The values in the table are not measured but calculated: maximum atomic spin moment and maximum gap near the Fermi level for 7 point defects in crystals that contain magnesium, obtained with HLE17 in VASP 6.6.1. Before these calculations, the structures were relaxed with a different method, r2SCAN.

```
crystal,crystal structure,defect,max. spin moment of an atom (μB),max. gap near the Fermi level (eV)
Mg3BN3,P4/mmm,"C-doped, cell of 56 atoms",0.349,0.5
Mg2InAgTe4,I-42m,"Pb-doped, cell of 40 atoms",0.123,1.0
Mg6Se5S,C2/m,"Sb-doped, cell of 48 atoms",0.293,1.1
Mg2CdSe3,Cc,"As-doped, cell of 36 atoms",0.377,1.5
MgSe,R3m,"far pair of P dopants, cell of 24 atoms",0.366,2.9
MgTiO3,R3c,"In-doped, cell of 40 atoms",0.163,3.0
MgTe,wurtzite,"Na-doped, cell of 36 atoms",0.129,3.1
```

Comparing the maximum atomic spin moment and the maximum gap near the Fermi level column, we find no clear trend between them. Of the crystals in the table, As-doped Mg2CdSe3 has the largest maximum atomic spin moment, 0.377 μB, and Pb-doped Mg2InAgTe4 the smallest, 0.123 μB.